Bulk modulus, volume per atom, longitudinal speed of sound and Debye temperature of crystals that contain hafnium

The table lists the bulk modulus, volume per atom, longitudinal speed of sound and Debye temperature of 9 crystals that contain hafnium, as calculated with PET-MAD-S 1.6+D3(BJ) in UPET 0.3.1.

| crystal | bulk modulus (GPa) | volume per atom (Å³) | longitudinal speed of sound (km/s) | elastic Debye temperature (K) |
|---|---|---|---|---|
| HfTiS4 (I-4) | 16 | 26.195 | 2.7 | 166.3 |
| ZrHfMo4O16 (C2/m) | 31 | 14.595 | 3.8 | 325.5 |
| HfSnS4 (Imma) | 46 | 22.890 | 4.0 | 275.2 |
| ZrHfSn2S8 (C2/m) | 45 | 23.113 | 4.2 | 286.2 |
| HfSiSe (P4/nmm) | 101 | 18.008 | 4.8 | 363.4 |
| Hf3Ge3N8 (C2) | 154 | 12.272 | 5.0 | 317.8 |
| Hf3SiGe2N8 (Pm) | 156 | 13.931 | 5.4 | 306.4 |
| ZrHf3Si4S4 (I4mm) | 136 | 16.431 | 5.9 | 459.8 |
| SrHfO3 (cubic perovskite) | 170 | 13.834 | 6.5 | 520.8 |

Crystals with a larger volume per atom tend to have a lower bulk modulus. One departure is seen for HfSnS4, whose volume per atom of 22.890 Å³ is larger than the 14.595 Å³ of ZrHfMo4O16, while its bulk modulus of 46 GPa is higher than the 31 GPa of ZrHfMo4O16. The volume per atom ranges from 12.272 Å³ for Hf3Ge3N8 to 26.195 Å³ for HfTiS4.